For 13 crystals of space group R3m that contain antimony, the shear modulus, minimum optical phonon frequency and elastic constant C12 were calculated in UPET with PET-OMat-S. The results are tabulated here.

```
crystal      shear modulus (GPa)  min. optical phonon at Γ (cm⁻¹)  C12 (GPa)
GaInBiSb                    16.2                            23.98       24.4
In5Bi2Sb3                   13.4                            12.96       25.2
Al2Ga2Sb3As                 30.4                            37.26       30.1
Ga4In3Sb7                   21.4                            21.25       25.8
Ga4SbAs2P                   35.3                            41.20       30.9
GaIn3Sb2As2                 22.0                            29.95       28.7
Ga5SbAs4                    35.5                            38.10       31.9
Ga7Sb6P                     29.1                            26.29       27.5
GaIn4Sb2As3                 23.2                            27.28       29.2
In4Sb2AsP                   20.1                            24.74       29.4
Al4BSb2As3                  30.6                            37.61       38.1
SrTiNi2Sb2                  41.6                            74.23       46.9
Al4SbAs2P                   36.0                            47.24       37.0
```

Of all entries, SrTiNi2Sb2 shows the highest minimum optical phonon frequency (74.23 cm⁻¹) and In5Bi2Sb3 the lowest minimum optical phonon frequency (12.96 cm⁻¹). In most cases, the shear modulus is higher where the minimum optical phonon frequency is higher. Compare GaIn3Sb2As2 and Ga7Sb6P: minimum optical phonon frequency 29.95 cm⁻¹ against 26.29 cm⁻¹, shear modulus 22.0 GPa against 29.1 GPa. Despite the higher minimum optical phonon frequency, GaIn3Sb2As2 has the lower shear modulus.